### Overview of density, electronic permittivity and volume per atom in crystals that contain tin

Values of density, electronic permittivity and volume per atom were calculated for 6 crystals that contain tin using PBE in VASP 6.6.1 and are tabulated here.

| crystal | density (g/cm³) | electronic relative permittivity | volume per atom (Å³) |
|---|---|---|---|
| Rb2SnCl6 (Fm-3m) | 2.95 | 2.73 | 31.45 |
| SnS2 (I-42d) | 3.29 | 5.18 | 30.77 |
| KScHfSnO6 (Pm) | 5.58 | 4.19 | 14.21 |
| SrSn2PbO6 (P4mm) | 7.41 | 5.20 | 14.08 |
| HfTiSn2O6 (Pmm2) | 6.64 | 6.38 | 13.99 |
| HfSnO4 (I4_1/amd) | 7.54 | 4.89 | 13.25 |

Crystals with a larger volume per atom tend to have a lower density, though not without exception. SrSn2PbO6 is an exception to this: its volume per atom is larger than that of HfTiSn2O6 (14.08 Å³ against 13.99 Å³), yet its density is higher (7.41 g/cm³ against 6.64 g/cm³). Although the atoms of SrSn2PbO6 take up more room than those of HfTiSn2O6, they are heavier on average, at 62.82 u against 55.98 u. This is why SrSn2PbO6 has the higher density. Averaged over the 3 crystals that contain hafnium, the volume per atom is 13.82 Å³. For the rest of the table the mean is 25.43 Å³. Of the crystals in the table, Rb2SnCl6 has the largest volume per atom, at 31.45 Å³, and HfSnO4 has the smallest volume per atom, at 13.25 Å³.